## Computed work function and density of states near the Fermi level across films with (11-20) faces

Calculations with r2SCAN in VASP gave the work function and density of states near the Fermi level of 10 films with (11-20) faces, which are listed here. The calculations used structures previously relaxed with PBEsol.

```
crystal           crystal structure                    film  work function (eV)  DOS within 0.2 eV of the Fermi level (states/eV per atom)
ZnGeAs2(11-20)                  R3m                   6.0 Å               5.312                                                       0.36
CrCuSe2(11-20)                  R3m                   5.5 Å               5.180                                                       0.36
GaSbP6(11-20)                   R3m                  10.9 Å               4.789                                                       0.16
NiRuGe4(11-20)                 R-3m                   6.1 Å               4.604                                                       0.49
Ge4SnC(11-20)                  P3m1                   5.8 Å               4.367                                                       0.19
Al3Cd2B10(11-20)                  –  8 Å, Cd at the surface               4.340                                                       0.21
NbC(11-20)                 P6_3/mmc                   4.7 Å               4.012                                                       0.41
TiNbC2(11-20)                  R-3m                   7.7 Å               3.800                                                       0.33
SrMn2As2(11-20)               P-3m1                   4.0 Å               3.180                                                       0.38
Sr2N(11-20)                    R-3m                   9.5 Å               2.178                                                       0.35
```

The largest work function in the table belongs to ZnGeAs2(11-20), at 5.312 eV. The smallest work function belongs to Sr2N(11-20), at 2.178 eV. The work function varies without clear dependence on the density of states near the Fermi level in this table. The 3 crystals that contain germanium have a mean work function of 4.761 eV, the others one of 3.926 eV.